I used the unnamed code with PBEsol to calculate the Young's modulus and Poisson's ratio for 8 crystals of space group R-3m that contain boron. The table gives the values I obtained.

```
crystal,Young's modulus (GPa),Poisson's ratio
Ca3LiMgB3N6,126,0.2777
HfNbB2,315,0.2526
Ta2BP,331,0.2511
Y2HfB6,434,0.1371
TiW2B6,462,0.2459
TiMo2B6,478,0.2306
YHf2B6,508,0.1315
WB3,582,0.1772
```

The Poisson's ratio ranges from 0.1315 for YHf2B6 to 0.2777 for Ca3LiMgB3N6. Crystals with a higher Young's modulus mostly have a lower Poisson's ratio, though this is a tendency and not a strict rule.

An example that breaks the pattern is TiMo2B6 compared with Y2HfB6. Its Young's modulus (478 GPa) is higher than that of Y2HfB6 (434 GPa), and still its Poisson's ratio (0.2306) is higher than the 0.1371 of Y2HfB6. Averaged over the 3 crystals that contain hafnium, the Poisson's ratio is 0.1737. For the remaining crystals the average is 0.2365.